## Calculation results for crystals that contain copper, formation energy, density and volume per atom

UPET 0.3.1 was used with PET-OMat-S to calculate the formation energy, density and volume per atom of 13 crystals that contain copper. The table gives the results. The mean atomic mass comes from the formula alone. No calculation is needed for it.

<table>
<tr><th>crystal</th><th>structure</th><th>formation energy (eV/atom)</th><th>density (g/cm³)</th><th>volume per atom (Å³)</th><th>mean atomic mass (u)</th></tr>
<tr><td>TiAl4Cu</td><td>P4/nmm</td><td>0.03</td><td>3.333</td><td>18.214</td><td>36.56</td></tr>
<tr><td>LiTi4CuS8</td><td>F-43m</td><td>−1.26</td><td>3.363</td><td>18.284</td><td>37.03</td></tr>
<tr><td>AlNiCu3</td><td>R3m</td><td>−0.01</td><td>7.519</td><td>12.204</td><td>55.26</td></tr>
<tr><td>YAlCu</td><td>P-62m</td><td>−0.46</td><td>5.190</td><td>19.138</td><td>59.81</td></tr>
<tr><td>Nd2CuS4</td><td>I4/mmm</td><td>−1.40</td><td>5.333</td><td>21.362</td><td>68.61</td></tr>
<tr><td>NiCu2Ag</td><td>P2/m</td><td>0.14</td><td>9.359</td><td>13.025</td><td>73.41</td></tr>
<tr><td>Na3CuI4</td><td>R-3m</td><td>−1.00</td><td>4.236</td><td>31.369</td><td>80.01</td></tr>
<tr><td>In5Ni6Cu</td><td>Pmm2</td><td>−0.13</td><td>8.153</td><td>16.799</td><td>82.48</td></tr>
<tr><td>CuPd3</td><td>Cu3Au type</td><td>−0.08</td><td>10.956</td><td>14.505</td><td>95.70</td></tr>
<tr><td>Cu3Ir</td><td>Cmmm</td><td>0.12</td><td>12.279</td><td>12.944</td><td>95.71</td></tr>
<tr><td>CuAgPd2</td><td>C2/m</td><td>−0.07</td><td>10.593</td><td>15.058</td><td>96.06</td></tr>
<tr><td>FeCoCuPb</td><td>F-43m</td><td>0.43</td><td>10.817</td><td>14.796</td><td>96.38</td></tr>
<tr><td>La2Cu2I</td><td>P-6m2</td><td>−0.65</td><td>6.367</td><td>27.739</td><td>106.36</td></tr>
</table>

Crystals with a larger volume per atom mostly have a lower formation energy. Check FeCoCuPb and AlNiCu3 for yourself. FeCoCuPb has the larger volume per atom (14.796 Å³, against 12.204 Å³ for AlNiCu3), yet its formation energy (0.43 eV/atom) is higher than that of AlNiCu3 (−0.01 eV/atom).